The table gives band gaps of 14 crystals of space group R-3. These are calculated values, obtained with PBE in ABINIT. The input structures had already been relaxed using PBEsol. Unlike the other columns, mean atomic mass is not a calculated value. It is set by the formula.

| crystal | band gap (eV) | mean atomic mass (u) |
|---|---|---|
| Ir3WO8 | 0.000 | 74.0 |
| ZnSnBr6 | 0.867 | 82.9 |
| TiZnBr6 | 1.081 | 74.1 |
| Na2MoSiO6 | 1.600 | 26.6 |
| Na2MoSnO6 | 2.348 | 35.7 |
| Sr6Li2SbAsO12 | 3.207 | 42.2 |
| ZnSiO3 | 4.005 | 28.3 |
| AlGaO3 | 4.091 | 28.9 |
| Li8SnO6 | 4.111 | 18.0 |
| Li8GeO6 | 4.300 | 14.9 |
| MgZrB2O6 | 4.357 | 23.3 |
| Al3GaO6 | 4.803 | 24.7 |
| ScAl3O6 | 5.085 | 22.2 |
| YAl3O6 | 5.131 | 26.6 |

In most cases, a larger band gap goes with a lower mean atomic mass. An exception: YAl3O6 has a larger band gap than Li8SnO6 (5.131 eV, 4.111 eV), but a higher mean atomic mass (26.6 u, 18.0 u). The band gap of YAl3O6 is the largest in the set (5.131 eV). The band gap of Ir3WO8 is the smallest (0.000 eV).